The elastic constant C12 and Poisson's ratio of crystals of four elements compared

In the table that follows, each of 14 crystals of four elements is listed with its elastic constant C12 and Poisson's ratio, as calculated in MACE 0.3.16 with MACE-MPA-0.

| crystal | structure | C12 (GPa) | Poisson's ratio |
|---|---|---|---|
| Mn2AlGaPb2 | P4mm | 18.7 | 0.260 |
| Ca8MgCdSe10 | P3m1 | 44.1 | 0.352 |
| ZnSnAsP | R3m | 47.9 | 0.305 |
| AlGa5As5P | P3m1 | 54.4 | 0.295 |
| LaIrPb2O6 | R-3 | 63.5 | 0.356 |
| Mn2ZnFeC | P4/mmm | 67.5 | 0.265 |
| Ba2SrHf3O9 | P4/mmm | 87.1 | 0.248 |
| Ba3Zr2HfO9 | P-3m1 | 91.2 | 0.256 |
| TiCo2PdSi8 | P4/mmm | 93.6 | 0.344 |
| Ba2SrNb3O9 | P-3m1 | 106.3 | 0.304 |
| HfTiCN | P-6m2 | 141.4 | 0.259 |
| La2CrNiO6 | Fm-3m | 149.2 | 0.330 |
| CrFeNi3Pt3 | P-4m2 | 173.3 | 0.311 |
| HfTaNbC3 | P3m1 | 181.8 | 0.240 |

Sorting the crystals by Poisson's ratio leaves the elastic constant C12 scattered, so within this table the two are not clearly related. Averaging the Poisson's ratio over the 4 crystals that contain hafnium gives 0.251, compared with 0.312 for the rest. Although the Poisson's ratio of Mn2AlGaPb2 (0.260) is close to that of Ba3Zr2HfO9 (0.256), the two crystals differ clearly in elastic constant C12, with 18.7 GPa and 91.2 GPa.